# Computed density of states near the Fermi level and lattice parameter a of selected crystals of space group Pmmn that contain silicon

The calculations used r2SCAN as implemented in the unnamed code. They were carried out for 6 crystals of space group Pmmn that contain silicon. The table gives the resulting density of states near the Fermi level and lattice parameter a. The mean atomic mass depends only on the formula. It is not an output of the calculations.

```
crystal  mean atomic mass (u)  DOS within 0.2 eV of the Fermi level (states/eV per atom)  a (Å)
Ti3Si                   42.92                                                       0.68  4.476
Ta2SiC                 100.50                                                       0.47  3.083
Ti2SiC                  33.96                                                       0.34  2.996
NiSi                    43.39                                                       0.25  2.968
Zr2SiC                  55.64                                                       0.23  3.325
Hf2SiC                  99.27                                                       0.21  3.263
```

The density of states near the Fermi level and the lattice parameter a show no clear relation in this table. No crystal in the table exceeds the lattice parameter a of Ti3Si, which is 4.476 Å. None falls below that of NiSi, which is 2.968 Å.